## Calculated maximum shift of a host atom and defect formation energy for boron interstitials

We calculated the maximum shift of a host atom and defect formation energy of 15 boron interstitials. The method was PET-OMat-S. The program was UPET. The results are collected in the table below.

```
crystal   crystal structure                                                                     defect  max. shift of a host atom (Å)  defect formation energy (eV)
Au                      hcp                                           B interstitial, cell of 37 atoms                            0.1                           1.3
Cu                      hcp                                           B interstitial, cell of 37 atoms                            0.1                           1.5
TiSi2                  Cmcm                                           B interstitial, cell of 31 atoms                            0.3                           2.0
WGe2                 I4/mmm                                           B interstitial, cell of 28 atoms                            0.3                           3.0
B6P                    R-3m                                           B interstitial, cell of 29 atoms                            0.3                           4.3
Mo2BC                  R-3m                                           B interstitial, cell of 29 atoms                            0.3                           0.4
NbC                  I4/mmm  B interstitial, +1.6% biaxial strain in the (001) plane, cell of 33 atoms                            0.3                           2.4
HfGe2                  Cmcm                                           B interstitial, cell of 31 atoms                            0.3                           2.4
HfTi2N3               P-3m1                                           B interstitial, cell of 25 atoms                            0.4                           4.7
ZrTi4N5                R-3m                                           B interstitial, cell of 41 atoms                            0.5                           4.6
ZrHfTiN3               P3m1                                           B interstitial, cell of 25 atoms                            0.6                           5.6
WN                 wurtzite                                           B interstitial, cell of 37 atoms                            1.2                           0.3
ZrN               rock salt                                           B interstitial, cell of 33 atoms                            1.5                           3.9
FeN                   I-4m2  B interstitial, +2.4% biaxial strain in the (001) plane, cell of 33 atoms                            1.6                           0.8
CoPdTe4                P2/m  B interstitial, −1.6% biaxial strain in the (001) plane, cell of 25 atoms                            1.8                           2.1
```

Next, compare the defect formation energy with the maximum shift of a host atom. In this table, the two show no clear relation.

All defects here are neutral. Their energies assume that atoms are exchanged with the pure elements.